**Crystals of three elements: transverse speed of sound, shear modulus and Poisson's ratio**

To get a feel for how such data can be read, we start from a table of 14 crystals of three elements. Their transverse speed of sound, shear modulus and Poisson's ratio were calculated with PBEsol in the unnamed plane-wave code.

| crystal | transverse speed of sound (km/s) | shear modulus (GPa) | Poisson's ratio |
|---|---|---|---|
| Ti3Zn2W (P4/mmm) | 2.702 | 60.7 | 0.3124 |
| MgZn5O6 (P3m1) | 2.807 | 41.3 | 0.3658 |
| Al2RhMo (P4/mmm) | 3.639 | 99.1 | 0.2811 |
| Nb3CN2 (I4/mmm) | 4.573 | 172.6 | 0.2718 |
| GaIn3P4 (Pm) | 2.753 | 35.3 | 0.2843 |
| YB2C2 (P4/mbm) | 5.441 | 132.8 | 0.2118 |
| BaCaO4 (P2_1/c) | 2.805 | 35.6 | 0.3093 |
| Ba3GaO5 (I4/mcm) | 2.316 | 33.4 | 0.3088 |
| Hg6SeS5 (P3m1) | 1.409 | 15.3 | 0.3789 |
| SrMgO4 (P2_1/c) | 3.435 | 48.4 | 0.2989 |
| InCuSe2 (C2/m) | 1.849 | 23.6 | 0.3493 |
| LaBiO4 (C2/c) | 2.606 | 52.8 | 0.3071 |
| HfTi4N4 (I4/m) | 4.477 | 146.6 | 0.2538 |
| In2FeS4 (spinel) | 2.627 | 32.8 | 0.3195 |

If we sort the table by shear modulus, Nb3CN2 comes out on top with 172.6 GPa, and Hg6SeS5 sits at the bottom with 15.3 GPa. The transverse speed of sound and the shear modulus generally go up together here: where the transverse speed of sound is higher, the shear modulus is usually higher too. An exception can be found in MgZn5O6 and Ti3Zn2W. With 2.807 km/s, MgZn5O6 has a higher transverse speed of sound than Ti3Zn2W with 2.702 km/s, yet its shear modulus (41.3 GPa) is lower than the shear modulus of Ti3Zn2W (60.7 GPa). The tendency also fails for GaIn3P4 compared with LaBiO4. Here GaIn3P4 is the crystal with the higher transverse speed of sound (2.753 km/s versus 2.606 km/s), and still its shear modulus is lower, since it comes to 35.3 GPa, whereas LaBiO4 has 52.8 GPa. Averaged over the 3 crystals that contain indium, the shear modulus is 30.6 GPa. For all the other crystals, the average is 76.2 GPa.